### Oxygen vacancies: maximum shift of a host atom and outward shift of the neighbours

Here we have 10 oxygen vacancies. For each one, the maximum shift of a host atom and outward shift of the neighbours were calculated with SevenNet-0+D3(BJ) in SevenNet.

```
crystal    crystal structure                                               defect  max. shift of a host atom (Å)  mean outward shift of neighbours (Å)
NbAlO4              P2_12_12  O vacancy (next to 1 Al and 2 Nb), cell of 23 atoms                          0.237                                  0.07
AlGa2InO6                 R3            O vacancy (site 1 of 2), cell of 39 atoms                          0.554                                 −0.07
Li2TaSbO6                 R3            O vacancy (site 2 of 2), cell of 39 atoms                          0.847                                  0.08
HfO2                  Pca2_1            O vacancy (4-fold site), cell of 23 atoms                          0.085                                  0.00
ZrO2                  P2_1/c            O vacancy (4-fold site), cell of 23 atoms                          0.094                                  0.01
Zr3TiO8                 Immm            O vacancy (site 2 of 3), cell of 35 atoms                          0.156                                  0.14
BaSrTi2O6               P4mm            O vacancy (site 4 of 4), cell of 29 atoms                          0.214                                  0.13
HfSi2SnO8              I-4m2            O vacancy (3-fold site), cell of 35 atoms                          0.667                                 −0.11
Mg3Zn4O7                 R3m            O vacancy (site 1 of 7), cell of 41 atoms                          0.185                                 −0.15
Mg5ZnO6                 C2/m           O vacancy (next to 6 Mg), cell of 35 atoms                          0.017                                  0.01
```

The maximum shift of a host atom and the outward shift of the neighbours do not track each other here. Knowing one tells you little about the other. The O vacancy in Zr3TiO8 has the largest outward shift of the neighbours here, 0.14 Å. The O vacancy in Mg3Zn4O7 has the smallest, −0.15 Å.